For 8 films that contain indium, band gap and electron affinity were computed at the LDA level using VASP 6.6.1 and are summarized in the table.

```
crystal            crystal structure                     film  band gap (eV)  electron affinity (eV)
AlInS3(10-10)               P6_3/mmc                   13.5 Å          0.764                    4.96
InBP2(11-20)                     R3m                    7.2 Å          0.517                    4.69
InCuO2(11-20)               P6_3/mmc                    8.2 Å          0.333                    4.54
Al2In3AsP4(11-20)                R3m                    8.1 Å          1.250                    4.30
Ga2InAs3(100)                   Imm2                    8.1 Å          0.912                    4.20
GaInSbAs(11-20)                 P3m1                    8.5 Å          0.953                    4.10
GaInSb2(11-20)                  P3m1                    4.4 Å          1.186                    4.05
In5Bi2Sb3(110)                     –  11 Å, Bi at the surface          0.412                    3.95
```

No correlation between band gap and electron affinity can be identified from these values. For the subset of 3 crystals that contain antimony, the mean electron affinity is 4.03 eV. For the remaining crystals it is 4.54 eV. The electron affinity ranges from 3.95 eV for In5Bi2Sb3(110) to 4.96 eV for AlInS3(10-10).